A table of crystals that contain mercury with their maximum atomic spin moment, density of states near the Fermi level and degree of spin polarisation near the Fermi level

We calculated the maximum atomic spin moment, density of states near the Fermi level and degree of spin polarisation near the Fermi level for 11 crystals that contain mercury with r2SCAN in VASP 6.6.1. The results are given in the table. The column for mean atomic mass did not come from the calculations. It was worked out from the formula.

```
crystal            structure  max. spin moment of an atom (μB)  DOS within 0.2 eV of the Fermi level (states/eV per atom)  mean atomic mass (u)  degree of spin polarisation (%)
TmHg               CsCl type                               1.4                                                       3.94                184.76                            87.90
LiSmHg2              Heusler                               5.4                                                       2.21                139.62                            63.06
LiNdHg2              Heusler                               3.2                                                       1.85                138.09                            54.64
NaNdMgHg               F-43m                               3.3                                                       1.84                 98.03                            49.31
Eu2HgTe2Se            I4/mmm                               6.4                                                       1.53                139.78                            89.28
LiErHg2              Heusler                               2.8                                                       1.24                143.84                            54.87
TiHg                  P4/nmm                               0.4                                                       0.71                124.23                            51.18
Co3HgC                 Pm-3m                               1.7                                                       0.51                 77.88                            55.38
MnNi2Hg              Heusler                               4.0                                                       0.37                 93.23                             8.42
NiHgF3      cubic perovskite                               1.8                                                       0.35                 63.26                            45.10
MnHgSi          half-Heusler                               4.3                                                       0.30                 94.54                             5.74
```

Sorting the crystals by mean atomic mass left their maximum atomic spin moment values in no recognisable order. The maximum atomic spin moment was largest for Eu2HgTe2Se and smallest for TiHg, with values of 6.4 μB and 0.4 μB.